**Computed values of band gap and formation energy for crystals of space group P2_1**

Calculations with r2SCAN in the unnamed code yield the band gap and formation energy of 19 crystals of space group P2_1, which the table collects.

| crystal | band gap (eV) | formation energy (eV/atom) |
|---|---|---|
| CoIrGe2 | 0.00 | -0.0793 |
| Mn2SiGe | 0.00 | -0.1816 |
| Ni4Si3Ge | 0.00 | -0.2775 |
| ZnH4SeN2 | 2.99 | -0.2993 |
| Co4Si3Ge | 0.00 | -0.3589 |
| CoNiSi2 | 0.00 | -0.4491 |
| Ru2SiGe | 0.19 | -0.4491 |
| Al2CoNi | 0.00 | -0.4724 |
| Ru4Si3Ge | 0.21 | -0.5512 |
| Mg2SiSnN4 | 2.79 | -0.9023 |
| Mg2SiGeN4 | 4.06 | -1.0466 |
| SiGeN2O | 4.47 | -1.2404 |
| HfSiN2O | 4.17 | -1.9912 |
| VP2O7 | 0.61 | -2.4272 |
| Mg2AlInP2O10 | 4.52 | -2.6616 |
| TiP2O7 | 3.33 | -2.6830 |
| NbAlO4 | 3.02 | -2.9876 |
| HfSiO4 | 5.28 | -3.1903 |
| ZrHfO4 | 4.27 | -3.7742 |

- ZnH4SeN2 and NbAlO4 have nearly the same band gap, 2.99 eV and 3.02 eV, but clearly different formation energy: -0.2993 eV/atom against -2.9876 eV/atom.
- As a tendency, the formation energy is lower in those crystals whose band gap is larger.
- The tendency does not hold for SiGeN2O and NbAlO4. Although SiGeN2O has a larger band gap (4.47 eV, compared with 3.02 eV), its formation energy is higher: -1.2404 eV/atom against -2.9876 eV/atom.
- Among the crystals, 3 contain hafnium. Their band gaps average 4.57 eV, those of the others 1.64 eV.